Here we look at 9 crystals that contain yttrium. For each one, TM calculations in VASP gave the mean nearest-neighbour distance, formation energy and density shown in the table.

| crystal | structure | mean nearest-neighbour distance (Å) | formation energy (eV/atom) | density (g/cm³) |
|---|---|---|---|---|
| Y3CuN | Pm-3m | 2.55 | −0.65 | 5.444 |
| Y3MgN | Pm-3m | 2.63 | −0.79 | 4.417 |
| Y3ZnN | Pm-3m | 2.57 | −0.85 | 5.370 |
| Y3CdN | Pm-3m | 2.60 | −0.93 | 5.888 |
| YSc2InN4 | Cmmm | 2.31 | −1.38 | 5.770 |
| YTaN2 | P6_3/mmc | 2.27 | −1.56 | 10.285 |
| YN | rock salt | 2.44 | −1.84 | 5.856 |
| Y2ScN3 | Immm | 2.35 | −1.85 | 5.402 |
| YCuO3 | cubic perovskite | 2.04 | −1.98 | 6.260 |

Start with the extremes: the mean nearest-neighbour distance is largest for Y3MgN, at 2.63 Å, and smallest for YCuO3, at 2.04 Å. As a rule, the larger the mean nearest-neighbour distance, the higher the formation energy, though not without exceptions. One pair that goes against it is Y3CdN (mean nearest-neighbour distance 2.60 Å, formation energy −0.93 eV/atom) and Y3CuN (mean nearest-neighbour distance 2.55 Å, formation energy −0.65 eV/atom). Y3CdN has the larger mean nearest-neighbour distance, yet its formation energy is lower.